Computed density, volume per atom and formation energy of crystals of space group P-6m2

Each of the 8 crystals of space group P-6m2 in the table has been treated with r2SCAN+rVV10 in VASP, and the density, volume per atom and formation energy given there are the results of these calculations.

```
crystal   density (g/cm³)  volume per atom (Å³)  formation energy (eV/atom)
WTeS                  8.8                 21.61                       -0.43
CdSnSe2               4.7                 34.04                       -0.32
CdGeSe2               4.6                 30.82                       -0.16
HgPbSe2               6.6                 35.64                       -0.18
Ga2BrN                4.6                 21.05                       -0.28
CdPbSe2               5.7                 34.69                       -0.39
HfTeS                 7.2                 26.04                       -1.17
TaWSe2S2              8.1                 20.09                       -0.94
```

The series CdGeSe2 4.6 g/cm³, CdSnSe2 4.7 g/cm³, CdPbSe2 5.7 g/cm³ descends one group of the periodic table, and the density increases steadily along it. A higher density generally goes along with a lower formation energy in this table. Counter to this trend, the density of WTeS (8.8 g/cm³) is higher than that of HfTeS (7.2 g/cm³), and yet the formation energy of WTeS (-0.43 eV/atom) is higher than that of HfTeS (-1.17 eV/atom). In the case of HgPbSe2 and CdSnSe2, the trend fails as well. With 6.6 g/cm³, the density of HgPbSe2 is higher than that of CdSnSe2 (4.7 g/cm³), whereas the formation energy of HgPbSe2, at -0.18 eV/atom, is higher than the -0.32 eV/atom of CdSnSe2. Averaged over the 3 crystals that contain sulfur, the density is 8.0 g/cm³, whereas the others average 5.2 g/cm³.